**Point defects in crystals that contain oxygen: gap between filled and empty levels and maximum atomic spin moment**

The values in this table are calculated gap between filled and empty levels and maximum atomic spin moment for 16 point defects in crystals that contain oxygen, obtained with HSE06 as implemented in VASP. All calculations use crystal structures relaxed previously with r2SCAN.

| crystal | crystal structure | defect | gap between filled and empty levels (eV) | max. spin moment of an atom (μB) |
|---|---|---|---|---|
| ScAl3O6 | R3 | Ca-doped, cell of 40 atoms | 0.00 | 0.1 |
| SnO2 | P4_2/mnm | Cr-doped, cell of 24 atoms | 2.18 | 2.1 |
| Ba2LaRuO6 | R-3 | Cl-doped, cell of 30 atoms | 0.43 | 2.2 |
| CrClO | – | 25% N, sheet | 1.17 | 2.8 |
| SiO2 | P4_2/mnm | Li-doped, cell of 24 atoms | 0.00 | 0.4 |
| MgSiO3 | Cmcm | 8.33% Bi | 1.16 | 0.2 |
| Sn2SeO3 | R-3m | P-doped, cell of 24 atoms | 1.13 | 0.3 |
| ZnGa2O4 | spinel | Ni-doped, cell of 28 atoms | 3.19 | 1.7 |
| WO3 | P4/nmm | 25% Hf | 0.00 | 0.8 |
| Na14Mn2O9 | P-3 | Na vacancy (site 1 of 3), cell of 24 atoms | 1.87 | 4.4 |
| MgZnSiO4 | Cm | Si vacancy (site 2 of 2), cell of 27 atoms | 1.02 | 1.5 |
| La2MgMnO6 | R-3 | Cu-doped, cell of 40 atoms | 2.24 | 2.9 |
| BeO | wurtzite | P-doped, cell of 72 atoms | 0.00 | 0.3 |
| Mg2Zn2CdO5 | Cm | Mg vacancy (site 2 of 2), cell of 29 atoms | 0.14 | 0.5 |
| LaVO4 | I4_1/amd | Ti-doped, cell of 36 atoms | 0.00 | 0.2 |
| MgO2 | Pa-3 | 6.25% B | 0.00 | 0.1 |

Crystals with a larger gap between filled and empty levels mostly have a larger maximum atomic spin moment as well. Compare MgSiO3 with 8.33% Bi and WO3 with 25% Hf: the gap between filled and empty levels is 1.16 eV for MgSiO3 with 8.33% Bi and 0.00 eV for WO3 with 25% Hf, while the maximum atomic spin moment is 0.2 μB and 0.8 μB. So the crystal with the larger gap between filled and empty levels here has the smaller maximum atomic spin moment.